A comparison of band gaps across crystals that contain bismuth

Using HSEsol in VASP 6.6.1, I worked out the band gaps for 21 crystals that contain bismuth, and these calculated values make up the table below. Prior to the calculations reported here, each structure was relaxed with r2SCAN. The column for mean atomic mass follows from the formula alone and did not need any calculation.

| crystal | structure | band gap (eV) | mean atomic mass (u) |
|---|---|---|---|
| CaMgBiF | P4/nmm | 1.10 | 73.1 |
| BiSb7 | R3m | 0.00 | 132.7 |
| KGe2BiO6 | I-42m | 2.59 | 48.9 |
| In2BiSe4 | P4/nnc | 2.23 | 107.8 |
| TiRuBi2O6 | R-3m | 0.64 | 66.3 |
| Bi2Se3 | R-3m | 0.00 | 131.0 |
| BaNaHfBiO6 | F-43m | 2.96 | 64.4 |
| CuBiSe2 | R-3m | 0.54 | 107.6 |
| AlGaInBiSb4 | Aem2 | 0.00 | 113.4 |
| KZr2BiO6 | I-42m | 3.43 | 52.7 |
| CaCdBiF | P4/nmm | 0.60 | 95.1 |
| Na3Bi | P6_3/mmc | 0.22 | 69.5 |
| LaAl2BiO6 | P-3m1 | 3.21 | 49.8 |
| SrBiIO2 | Cmcm | 3.78 | 91.1 |
| AlGaInBiSb4 | I-4 | 0.00 | 113.4 |
| RuBiO3 | R3c | 0.00 | 71.6 |
| Au2Bi | cubic Laves | 0.00 | 201.0 |
| AlIn2Bi3 | P3m1 | 0.00 | 147.3 |
| CuBiTe2 | R-3m | 0.00 | 131.9 |
| TiCoBi | half-Heusler | 1.16 | 105.3 |
| AlBiAsP | P3m1 | 0.00 | 85.5 |

For the 7 crystals that contain oxygen, the average band gap comes to 2.37 eV, against 0.42 eV for the remaining crystals. On the whole, crystals with a larger band gap have a lower mean atomic mass, although the pattern is not perfect. One exception concerns In2BiSe4 and RuBiO3. The band gap is larger for In2BiSe4 (2.23 eV) than for RuBiO3 (0.00 eV), while the mean atomic mass of In2BiSe4, at 107.8 u, is higher than that of RuBiO3, at 71.6 u. Another case that does not fit is SrBiIO2 against TiRuBi2O6. Although SrBiIO2 has the larger band gap, at 3.78 eV rather than 0.64 eV, its mean atomic mass of 91.1 u is higher than the 66.3 u calculated for TiRuBi2O6.